### Crystals that contain sulfur: calculated longitudinal speed of sound and shear modulus

The longitudinal speed of sound and shear modulus shown in the table for 8 crystals that contain sulfur are not measured but computed, using SevenNet-l3i5 as implemented in SevenNet.

| crystal | structure | longitudinal speed of sound (km/s) | shear modulus (GPa) |
|---|---|---|---|
| TlBiSeS | P4/mmm | 3.000 | 15.3 |
| ZnCdHg2S4 | Amm2 | 3.549 | 15.9 |
| Ge2TeS3 | R-3m | 3.774 | 17.3 |
| HfSnS4 | Pc | 4.009 | 25.2 |
| Al3Te2S | P-3m1 | 4.516 | 29.8 |
| Zn2SeS | P3m1 | 4.563 | 24.6 |
| Hf4SO7 | P1 | 4.703 | 62.2 |
| Sc4S3O3 | R32 | 6.705 | 37.0 |

- The shear modulus ranges from 15.3 GPa for TlBiSeS up to 62.2 GPa for Hf4SO7, so these two crystals mark the lowest and the highest shear modulus in the table.
- On the whole, the shear modulus and the longitudinal speed of sound rise together: where the shear modulus is higher, the longitudinal speed of sound is mostly higher too, with some exceptions.
- HfSnS4 and Zn2SeS run against this tendency. HfSnS4 has the higher shear modulus (25.2 GPa against 24.6 GPa), while its longitudinal speed of sound of 4.009 km/s is lower than the 4.563 km/s of Zn2SeS.